Using Quantum ESPRESSO at the PBEsol level, the volume per atom, formation energy and effective electron mass were computed for 10 crystals of space group Cc, and the table below reports them.

| crystal | volume per atom (Å³) | formation energy (eV/atom) | electron mass (mₑ) |
|---|---|---|---|
| AlInO3 | 14.937 | -2.24 | 0.39 |
| Si2GeN4 | 10.158 | -0.82 | 0.51 |
| ZnSiAsP | 19.930 | -0.24 | 0.34 |
| YZnSiN3 | 12.225 | -1.15 | 0.63 |
| ZnInSiN3 | 11.745 | -0.60 | 0.23 |
| Zn3GaBN4 | 12.337 | -0.17 | 0.26 |
| AlInSe3 | 26.626 | -0.64 | 0.15 |
| SiGeN2O | 12.893 | -1.21 | 0.43 |
| LaScBe2O5 | 10.922 | -3.15 | 1.28 |
| Zn3AlGaN4 | 14.148 | -0.36 | 0.23 |

As a broad tendency, the crystals with a larger effective electron mass are the ones with a lower formation energy, though not in every case. The tendency does not hold for ZnSiAsP and AlInSe3. Here the crystal with the larger effective electron mass is ZnSiAsP (0.34 mₑ against 0.15 mₑ), but the formation energy of ZnSiAsP (-0.24 eV/atom) is higher than that of AlInSe3 (-0.64 eV/atom).

A mean formation energy of -2.20 eV/atom is found for the 3 crystals that contain oxygen, and one of -0.57 eV/atom for the remaining crystals. Looking at the formation energy column, Zn3GaBN4 stands at the top with -0.17 eV/atom, whereas LaScBe2O5, at -3.15 eV/atom, has the lowest formation energy of the table.